Maximum zone-centre phonon frequency without LO shift, volume per atom and minimum optical phonon frequency of crystals that contain niobium

This page collects calculated values of maximum zone-centre phonon frequency without LO shift, volume per atom and minimum optical phonon frequency for 6 crystals that contain niobium. All calculations were carried out in SIESTA with vdW-DF-C09.

| crystal | structure | max. phonon at Γ, no LO shift (cm⁻¹) | volume per atom (Å³) | min. optical phonon at Γ (cm⁻¹) |
|---|---|---|---|---|
| Li2NbSbO6 | R-3 | 803.6 | 10.7 | 88 |
| NbTe2 | CdI2 type | 258.5 | 26.3 | 114 |
| NbAgP2 | R-3m | 355.0 | 16.8 | -31 |
| Ti3NbN4 | Pm-3m | 592.6 | 9.7 | 204 |
| NbP | WC type | 370.3 | 15.8 | 342 |
| NbS2 | CdI2 type | 402.0 | 18.4 | 228 |

The volumes per atom range from 9.7 Å³ for Ti3NbN4 to 26.3 Å³ for NbTe2. Crystals with a larger volume per atom tend to have a lower maximum zone-centre phonon frequency without LO shift, although the trend is not without exceptions. A case that does not fit is the comparison of Li2NbSbO6 (volume per atom 10.7 Å³, maximum zone-centre phonon frequency without LO shift 803.6 cm⁻¹) with Ti3NbN4 (volume per atom 9.7 Å³, maximum zone-centre phonon frequency without LO shift 592.6 cm⁻¹), where the larger volume per atom is accompanied by a higher maximum zone-centre phonon frequency without LO shift.

Where the table shows a negative phonon frequency, the frequency is in fact imaginary, which signals that the structure is not stable in this form.